# Results for carbon-doped crystals that contain silicon: distance to the site's neighbours, change in volume per atom and gap between filled and empty levels

This table covers 11 carbon-doped crystals that contain silicon. The distance to the site's neighbours, change in volume per atom and gap between filled and empty levels shown for each were computed with PBEsol, and the runs were done in VASP.

| crystal | crystal structure | defect | mean distance to neighbours (Å) | change in volume (%) | gap between filled and empty levels (eV) |
|---|---|---|---|---|---|
| Si2GeN4 | R3m | C-doped, cell of 28 atoms | 1.9335 | 1.0 | 0.00 |
| Hf3Si3N8 | R3 | C-doped, cell of 28 atoms | 1.8781 | 1.0 | 0.77 |
| Si3Sn3N8 | P-6 | C-doped, cell of 28 atoms | 1.8343 | 1.6 | 0.57 |
| Si5GeN8 | R-3m | C-doped, cell of 28 atoms | 1.9310 | 1.1 | 0.00 |
| Si3N4 | I-43d | C-doped, cell of 28 atoms | 1.8226 | 1.2 | 0.74 |
| Si3Ge3N8 | C2 | C-doped, cell of 28 atoms | 1.8629 | 1.2 | 0.75 |
| Zn4Si3GeN8 | P1 | C-doped, cell of 32 atoms | 1.8272 | 0.9 | 0.41 |
| MgSiN2 | Pna2_1 | C-doped, cell of 32 atoms | 1.8302 | 1.3 | 0.34 |
| Si5Ge | C2/m | C-doped, cell of 24 atoms | 2.0410 | −5.2 | 0.12 |
| Si5Sn | Imm2 | C-doped, cell of 30 atoms | 1.9964 | −6.1 | 0.28 |
| Si | diamond | C-doped, cell of 32 atoms | 1.9819 | −3.9 | 0.40 |

- The distance to the site's neighbours is largest for C-doped Si5Ge, with 2.0410 Å, and smallest for C-doped Si3N4, with 1.8226 Å.
- The change in volume per atom and the distance to the site's neighbours tend to move in opposite directions, so a larger change in volume per atom usually comes with a smaller distance to the site's neighbours.
- Compare C-doped Si5GeN8 and C-doped Zn4Si3GeN8. The change in volume per atom is larger for C-doped Si5GeN8 (1.1 % against 0.9 %), but the distance to the site's neighbours of C-doped Si5GeN8 is larger (1.9310 Å against 1.8272 Å), contrary to the trend.